Using SIESTA 5.4.2 with PBEsol, we computed the maximum gap near the Fermi level and maximum atomic spin moment of 6 point defects in crystals that contain barium. The table gives the values. The structures used here had been relaxed beforehand with PBE.

```
crystal       crystal structure                                                                  defect  max. gap near the Fermi level (eV)  max. spin moment of an atom (μB)
BaHf2PbO6                  Pmm2                                            Hf vacancy, cell of 29 atoms                                 2.6                               0.5
Ba2Sr2RuMoO8               Amm2                              Ba vacancy (site 1 of 2), cell of 27 atoms                                 0.3                               0.8
BaTiO3                      R3m  Ti vacancy, −1.6% biaxial strain in the (0001) plane, cell of 34 atoms                                 2.3                               0.4
BaZrO3                     Cmmm                        4.17% N, +0.8% biaxial strain in the (110) plane                                 2.0                               0.6
BaO2                     I4/mmm                                            Ba vacancy, cell of 23 atoms                                 2.2                               0.4
BaLaGaO4             P2_12_12_1                                              Cd-doped, cell of 28 atoms                                 3.0                               0.3
```

In most cases, the crystals with the larger maximum gap near the Fermi level showed the smaller maximum atomic spin moment. The Hf vacancy in BaHf2PbO6 and the Ba vacancy in BaO2 went against the tendency. The maximum gap near the Fermi level was larger for the Hf vacancy in BaHf2PbO6 (2.6 eV) than for the Ba vacancy in BaO2 (2.2 eV), while the maximum atomic spin moment of the Hf vacancy in BaHf2PbO6 (0.5 μB) was larger than that of the Ba vacancy in BaO2 (0.4 μB). The maximum atomic spin moment was largest for the Ba vacancy in Ba2Sr2RuMoO8 (0.8 μB) and smallest for Cd-doped BaLaGaO4 (0.3 μB).